## Films that contain tungsten, calculated work function and density of states near the Fermi level

Below are work function and density of states near the Fermi level for 11 films that contain tungsten. These are calculated values, obtained with RPBE in SIESTA. All structures had first been relaxed using PBEsol.

| crystal | crystal structure | film | work function (eV) | DOS within 0.2 eV of the Fermi level (states/eV per atom) |
|---|---|---|---|---|
| RuWO4(100) | Cmmm | 6.8 Å | 5.4 | 0.63 |
| WSnO4(100) | Cmmm | 10.2 Å | 4.9 | 0.39 |
| W3Si4Ge2(100) | C2/m | 11.9 Å | 4.5 | 0.34 |
| W3Mo2(010) | Fmmm | 6.7 Å | 4.4 | 0.94 |
| W2MoSi6(100) | C2/m | 15.6 Å | 4.3 | 0.31 |
| WSi2(001) | – | 12 Å, Si at the surface | 4.3 | 0.49 |
| WMoSi4(100) | C2/m | 3.9 Å | 4.3 | 1.07 |
| CoW2B2(100) | Immm | 4.7 Å | 4.2 | 0.83 |
| WMoSi3Ge(010) | Amm2 | 9.1 Å | 4.0 | 0.46 |
| WGe2(110) | I4/mmm | 11.7 Å | 4.0 | 0.58 |
| W2C(010) | Pbcn | 6.0 Å | 3.8 | 0.63 |

The density of states near the Fermi level ranges from 0.31 states/eV per atom for W2MoSi6(100) to 1.07 states/eV per atom for WMoSi4(100). We find no clear trend of the density of states near the Fermi level with the work function in this set.